**Crystals of space group P-6m2: elastic constant C12, Young's modulus, mean nearest-neighbour distance and elastic constant C33**

Calculated with MACE-MPA-0 in MACE, the elastic constant C12, Young's modulus, mean nearest-neighbour distance and elastic constant C33 of 9 crystals of space group P-6m2 are summarized in the following table.

```
crystal    C12 (GPa)  Young's modulus (GPa)  mean nearest-neighbour distance (Å)  C33 (GPa)
Li7Mg             18                  13.10                               3.0401       48.8
Cu2SnBi           63                  56.72                               2.6558       99.3
Pd4Bi3Sb          81                  65.92                               2.8285      120.5
Mn3Fe3Sn2         64                 109.44                               2.5444      125.4
Sc2CoSnO6        168                 100.39                               2.0288      182.9
AlGaIn2O6        135                 201.21                               1.9824      269.1
ZrVN2            118                 296.04                               2.1520      447.5
Co2Ru4WMo        211                 287.79                               2.6012      510.2
VMnC2            210                 259.92                               2.0361      537.8
```

Among the crystals listed, the largest mean nearest-neighbour distance is found for Li7Mg, at 3.0401 Å, while AlGaIn2O6 has the smallest, at 1.9824 Å. Across the table, elastic constant C33 and mean nearest-neighbour distance broadly move in opposite directions. One departure from this trend involves Co2Ru4WMo and Sc2CoSnO6: although the elastic constant C33 of Co2Ru4WMo is higher (510.2 GPa versus 182.9 GPa), its mean nearest-neighbour distance, 2.6012 Å, is larger than that of Sc2CoSnO6, 2.0288 Å.